Table of mean nearest-neighbour distance, degree of spin polarisation near the Fermi level and formation energy for crystals that contain nickel

For 12 crystals that contain nickel, we calculated the mean nearest-neighbour distance, degree of spin polarisation near the Fermi level and formation energy with PBE, using VASP, and gathered the results in the table.

```
crystal,structure,mean nearest-neighbour distance (Å),degree of spin polarisation (%),formation energy (eV/atom)
Ni4HCl,P2/m,1.8889,55,0.1921
Y2NiSiO6,P4/mmm,1.9452,49,-2.4933
La2VNiO6,P4/mmm,2.0739,53,-2.5826
Mn2CoNi,P2/m,2.4322,9,0.1350
CoNiPd,P-6m2,2.4477,79,0.1020
Fe5CoNi4,C2/m,2.5000,55,-0.0425
Fe2Co3Ni2Pd,Pmm2,2.5004,59,-0.0204
MnZnNi2,Pmmm,2.5202,3,-0.1630
Ni7Pd,Fm-3m,2.5355,80,0.0292
NiPt,P4/nmm,2.5438,49,-0.0365
Mn2Ni3Pd3,P-4m2,2.6159,33,-0.1388
GaNiPtRe,F-43m,2.6502,20,0.1762
```

- Of all the crystals here, Ni7Pd has the highest degree of spin polarisation near the Fermi level (80 %) and MnZnNi2 the lowest (3 %).
- Whatever the degree of spin polarisation near the Fermi level, the mean nearest-neighbour distance seems to go its own way in this table.
- On average, the degree of spin polarisation near the Fermi level is 15 % for the 3 crystals that contain manganese and 55 % for the others.